# Calculated mean nearest-neighbour distance and density of crystals that contain selenium

Each of the 19 crystals that contain selenium in the table was calculated with LDA using CP2K, and the columns give their mean nearest-neighbour distance and density. We should keep in mind that volumes from LDA tend to be slightly smaller than measured, which makes the densities slightly too high.

| crystal | structure | mean nearest-neighbour distance (Å) | density (g/cm³) |
|---|---|---|---|
| YInTeSe | R3m | 2.98 | 5.95 |
| Sn4Pb6Te6SeS3 | C2 | 2.97 | 7.68 |
| Mg2Cd2Te3Se | Pmmm | 2.87 | 6.08 |
| Tl3BiSe3 | R3m | 2.85 | 8.78 |
| ScSb3Te5Se | Cm | 2.82 | 6.31 |
| InBiSe3 | C2/m | 2.75 | 7.23 |
| ZrTeSe | P3m1 | 2.72 | 6.27 |
| Hg4Te3Se | Pmm2 | 2.72 | 8.10 |
| CdHg6Te4Se3 | R3m | 2.71 | 7.81 |
| Hg5Te2Se2S | Imm2 | 2.65 | 8.11 |
| InSe | Pnnm | 2.63 | 6.51 |
| GaInTeSe | R3m | 2.61 | 5.64 |
| Sn2SeS3 | P3m1 | 2.58 | 5.10 |
| MgCdSe2 | Cm | 2.57 | 4.58 |
| Cd2SeS | Pmc2_1 | 2.54 | 5.38 |
| Zn2TeSe | Pmc2_1 | 2.47 | 5.72 |
| AlAgSe2 | P-4m2 | 2.45 | 5.17 |
| GeSe2 | P6_222 | 2.37 | 3.89 |
| Zn4SeS3 | Cm | 2.31 | 4.66 |

As a rule, though not always, a crystal with a larger mean nearest-neighbour distance also has a higher density. YInTeSe and Hg5Te2Se2S go against this trend. YInTeSe has the larger mean nearest-neighbour distance of the two (2.98 Å against 2.65 Å), yet its density, 5.95 g/cm³, is lower than that of Hg5Te2Se2S, 8.11 g/cm³. With 2.87 Å and 2.85 Å, Mg2Cd2Te3Se and Tl3BiSe3 are close in mean nearest-neighbour distance, yet their density is 6.08 g/cm³ and 8.78 g/cm³ respectively.